Crystals with the half-Heusler structure: calculated lattice parameter a, formation energy, minimum optical phonon frequency and Debye temperature

Listed here are 7 crystals with the half-Heusler structure together with their lattice parameter a, formation energy, minimum optical phonon frequency and Debye temperature, as calculated in VASP 6.6.1 at the PBE level.

| crystal | a (Å) | formation energy (eV/atom) | min. optical phonon at Γ (cm⁻¹) | elastic Debye temperature (K) |
|---|---|---|---|---|
| ZrCoAs | 5.839 | -0.88 | 211.9 | 427.1 |
| TiPtGe | 5.988 | -0.87 | 189.1 | 314.4 |
| TiNiSi | 5.575 | -0.76 | 293.5 | 574.7 |
| AlGaAu | 6.106 | -0.33 | 148.1 | 215.3 |
| YRuBi | 6.667 | -0.26 | 106.6 | 222.0 |
| AlInAu | 6.367 | -0.25 | 139.3 | 197.1 |
| NaBeAs | 5.852 | -0.09 | 233.1 | 336.4 |

The Debye temperature ranges from 197.1 K for AlInAu to 574.7 K for TiNiSi. On the whole, the Debye temperature tends to be lower where the lattice parameter a is larger. YRuBi does not follow this pattern: its lattice parameter a is larger than that of AlGaAu (6.667 Å against 6.106 Å), yet its Debye temperature is higher (222.0 K against 215.3 K).